## Electron affinity, band gap and ionisation energy results for films with (010) faces

Calculations with PBE in VASP 6.6.1 were carried out for 14 films with (010) faces. The table lists the resulting electron affinity, band gap and ionisation energy.

| crystal | crystal structure | film | electron affinity (eV) | band gap (eV) | ionisation energy (eV) |
|---|---|---|---|---|---|
| ZrTiO4(010) | Pc | 15.0 Å | 4.36 | 2.83 | 7.19 |
| AlGaInP3(010) | Imm2 | 4.0 Å | 3.83 | 1.68 | 5.51 |
| ZnHg2Se2S(010) | Cm | 4.2 Å | 4.13 | 1.48 | 5.61 |
| SiGe(010) | Cm | 6.0 Å, H-capped | 3.33 | 1.44 | 4.76 |
| Sc2GaN3(010) | Immm | 4.5 Å | 2.63 | 1.35 | 3.98 |
| AlGa2P3(010) | Imm2 | 11.7 Å | 4.32 | 1.18 | 5.50 |
| AlGa2AsP2(010) | – | 12 Å, As at the surface | 4.16 | 1.10 | 5.26 |
| SnS(010) | Pnma | 8.0 Å | 3.99 | 1.05 | 5.04 |
| Al2InAs3(010) | Imm2 | 18.7 Å | 4.25 | 0.85 | 5.11 |
| Zn2Cd2Hg2Te3Se3(010) | – | 9 Å, Se at the surface | 4.55 | 0.81 | 5.36 |
| Ge2TeS(010) | Cm | 10.1 Å | 4.11 | 0.80 | 4.91 |
| AlIn3P4(010) | Cm | 6.2 Å | 4.63 | 0.73 | 5.36 |
| Cd2SnO4(010) | Pbam | 10.1 Å | 5.23 | 0.66 | 5.89 |
| NaCuO2(010) | C2/m | 6.9 Å | 3.72 | 0.43 | 4.15 |

In most cases, the crystals with the larger electron affinity also showed the higher ionisation energy. Against the tendency, Al2InAs3(010) shows a larger electron affinity than AlGaInP3(010) (4.25 eV vs. 3.83 eV), while its ionisation energy is lower (5.11 eV vs. 5.51 eV). Comparing Zn2Cd2Hg2Te3Se3(010) with ZnHg2Se2S(010) gave one more exception. For Zn2Cd2Hg2Te3Se3(010), the electron affinity was larger (4.55 eV as opposed to 4.13 eV), whereas the ionisation energy was lower (5.36 eV as opposed to 5.61 eV). The electron affinity of ZrTiO4(010) (4.36 eV) was close to that of AlGa2P3(010) (4.32 eV), while the ionisation energy differed markedly, at 7.19 eV and 5.50 eV.